The table lists the maximum atomic spin moment and defect formation energy of 13 point defects in crystals that contain aluminium, calculated with PBEsol in VASP 6.6.1.

```
crystal     crystal structure                                                              defect  max. spin moment of an atom (μB)  defect formation energy (eV)
AlCoCu                   P3m1                                 Co-on-Al antisite, cell of 27 atoms                              1.17                          -0.3
Al2GaN3                 P-3m1                                    N interstitial, cell of 25 atoms                              0.20                           4.8
Al2GaInO6                  R3                                        In vacancy, cell of 39 atoms                              0.40                           8.0
GaAl3N4                 Pm-3m                                    N interstitial, cell of 33 atoms                              0.22                           4.8
AlP                     I-4m2  P vacancy, −2% biaxial strain in the (001) plane, cell of 31 atoms                              0.04                           2.6
Al3GaO6                    R3                          Al vacancy (site 3 of 3), cell of 39 atoms                              0.34                          12.3
AlGa3In2N6                 Cm                                    N interstitial, cell of 25 atoms                              0.41                           3.6
Al3Ga4As7                 R3m                          Ga vacancy (site 4 of 4), cell of 41 atoms                              0.12                           3.5
Na3AlGeSe                Ima2                          Na vacancy (6-fold site), cell of 23 atoms                              0.15                           1.1
Y2ScAlO6                  R-3                                        Sc vacancy, cell of 39 atoms                              0.28                          13.0
Al5Fe3                 P4/mmm                          Al vacancy (site 3 of 3), cell of 31 atoms                              1.18                           2.6
ScAlO3                    R32                                        Al vacancy, cell of 39 atoms                              0.26                          11.9
AlFeAs2O6                 R3m                                    O interstitial, cell of 41 atoms                              3.98                           0.0
```

No clear connection between the defect formation energy and the maximum atomic spin moment can be read from this table.